Crystals that contain oxygen: maximum atomic spin moment and band gap

These 6 crystals that contain oxygen are listed with their maximum atomic spin moment and band gap, which we calculated with PBE0 in Quantum ESPRESSO 7.5. The crystal structures were relaxed beforehand with r2SCAN, a different method from the one used here.

| crystal | structure | max. spin moment of an atom (μB) | band gap (eV) |
|---|---|---|---|
| TiMnO3 | R3c | 4.141 | 3.9 |
| NaSc2FeO6 | R-3 | 2.686 | 3.5 |
| NaY2FeO6 | R-3 | 2.684 | 3.5 |
| NaLa2FeO6 | R-3 | 2.671 | 3.5 |
| Ba2LaRuO6 | C2/m | 1.718 | 3.0 |
| Ba2LaRuO6 | R-3 | 1.718 | 3.0 |

On the whole, the crystals with a larger band gap are also the ones with a larger maximum atomic spin moment. For the 3 crystals that contain lanthanum, the mean maximum atomic spin moment comes to 2.036 μB. The others average 3.170 μB. Swap one element for the next one down the group and the maximum atomic spin moment goes down: NaSc2FeO6 2.686 μB, NaY2FeO6 2.684 μB, NaLa2FeO6 2.671 μB.